Minimum optical phonon frequency, elastic constant C13, elastic constant C12 and elastic constant C11 in crystals that contain germanium

The minimum optical phonon frequency, elastic constant C13, elastic constant C12 and elastic constant C11 of 11 crystals that contain germanium were calculated with MACE-MPA-0 in MACE and are tabulated below.

```
crystal,min. optical phonon at Γ (cm⁻¹),C13 (GPa),C12 (GPa),C11 (GPa)
MgGeN2 (P3m1),151,68.95,83.3,227.2
YNbGe2O8 (I-4),143,125.05,154.0,338.3
LiFe6SiGe3 (R3m),79,56.64,112.5,218.2
Pd4Si3Ge (R3),69,98.45,98.6,163.1
Na6GeSe (P-6m2),49,4.38,17.5,25.8
Al2Pt9Ge (P4/mmm),49,188.28,192.4,297.0
Ge3SnPb2 (I-4m2),33,27.85,18.1,55.7
Si4Ge4PbC (R3m),19,-81.29,17.5,71.6
GeSn2Pb2 (R3m),13,25.83,25.9,44.7
CdAu2Ru2Ge (P-6m2),-85,97.61,147.7,221.4
Ru4SiGe (P-6m2),-93,194.39,367.0,347.5
```

A higher elastic constant C12 tends to go with a higher elastic constant C11. LiFe6SiGe3 departs from this: its elastic constant C12 is higher than that of MgGeN2 (112.5 GPa against 83.3 GPa), yet its elastic constant C11 is lower (218.2 GPa against 227.2 GPa). A second deviation occurs between GeSn2Pb2 and Si4Ge4PbC, where the higher elastic constant C12 belongs to GeSn2Pb2 (25.9 GPa against 17.5 GPa) but the elastic constant C11 of GeSn2Pb2, 44.7 GPa, is lower than that of Si4Ge4PbC, 71.6 GPa. The 3 crystals that contain lead have a mean elastic constant C11 of 57.3 GPa, the others one of 229.8 GPa. The highest elastic constant C11, 347.5 GPa, belongs to Ru4SiGe, the lowest, 25.8 GPa, to Na6GeSe.

By convention, the table gives imaginary phonon frequencies as negative numbers, and a structure showing one is unstable in this form.